Unnamed-code calculations with PBEsol gave the Fermi velocity, electron mean free path at 300 K, lattice parameter a and phonon-limited resistivity at 300 K of the 12 crystals of space group Pmmm in the table.

| crystal | mean Fermi velocity (×10⁵ m/s) | electron mean free path at 300 K (nm) | a (Å) | resistivity from phonons at 300 K (μΩ cm) |
|---|---|---|---|---|
| PtRu3 | 4.800 | 5.0 | 2.68 | 10.38 |
| NiCu3 | 4.757 | 31.4 | 2.51 | 2.86 |
| PtIrWMo | 4.873 | 8.8 | 3.84 | 12.77 |
| AlCu3 | 10.121 | 20.0 | 2.71 | 3.91 |
| Ag3Pt | 7.780 | 32.5 | 2.82 | 3.77 |
| Ta2CoNi | 3.993 | 3.4 | 2.76 | 20.44 |
| Cu3Pt | 6.651 | 30.6 | 2.68 | 3.28 |
| IrRuWMo | 6.148 | 6.9 | 3.85 | 9.90 |
| TiCu2Mo | 3.667 | 3.2 | 2.65 | 23.41 |
| TiTaAl2 | 4.217 | 6.4 | 2.81 | 18.14 |
| RhIrWMo | 7.055 | 12.9 | 3.86 | 6.97 |
| CoNiMo2 | 3.557 | 8.6 | 2.61 | 11.66 |

In this table, a higher phonon-limited resistivity at 300 K usually comes with a shorter electron mean free path at 300 K. An exception: PtIrWMo has a higher phonon-limited resistivity at 300 K than PtRu3 (12.77 μΩ cm against 10.38 μΩ cm), yet its electron mean free path at 300 K is longer (8.8 nm against 5.0 nm).

If the table is split, the 4 crystals that contain copper come to a mean electron mean free path at 300 K of 21.3 nm, the rest to 10.6 nm. The longest electron mean free path at 300 K belongs to Ag3Pt, at 32.5 nm, and the shortest electron mean free path at 300 K to TiCu2Mo, at 3.2 nm.